Crystals that contain oxygen and their minimum optical phonon frequency, refractive index and band gap

The table below holds 13 crystals that contain oxygen. Its columns give the minimum optical phonon frequency, refractive index and band gap. The values come from calculations with PBEsol in VASP.

| crystal | min. optical phonon at Γ (cm⁻¹) | long-wavelength refractive index | band gap (eV) |
|---|---|---|---|
| GaCuO2 (R-3m) | 131 | 2.436 | 0.9 |
| HfTiO4 (P4/mmm) | -306 | 2.773 | 1.4 |
| GaBiO3 (Cm) | 71 | 2.387 | 2.0 |
| MgGaInO4 (Imma) | 93 | 1.969 | 2.2 |
| Zr3TiO8 (P-4m2) | -175 | 2.513 | 2.3 |
| CaTiO3 (R3m) | 18 | 2.409 | 2.3 |
| LiLaHfTiO6 (F-43m) | -227 | 2.361 | 2.4 |
| Ba2BiPO6 (Fm-3m) | 108 | 2.321 | 2.7 |
| BaTaSbO6 (P312) | 88 | 1.956 | 2.7 |
| Mg2HfTiO6 (I4mm) | -169 | 1.994 | 2.8 |
| PbCO3 (Pnma) | 29 | 2.050 | 3.2 |
| ScOF (R-3m) | 183 | 1.994 | 4.4 |
| SiO2 (P6_522) | -54 | 1.416 | 5.7 |

A larger band gap usually means a lower refractive index in this table. The link is a tendency, not an exact one. One exception is Ba2BiPO6 against MgGaInO4. Ba2BiPO6 has the larger band gap (2.7 eV against 2.2 eV). Yet its refractive index is higher: 2.321 against 1.969. SiO2 has the largest band gap here, 5.7 eV. GaCuO2 has the smallest, 0.9 eV.

Negative values in the phonon table are not physical frequencies. They represent imaginary frequencies. An imaginary frequency tells us that the structure cannot remain stable as it is. Not every crystal in this list is known to be makeable. Calculations of this kind do not settle that. A few exist only on paper.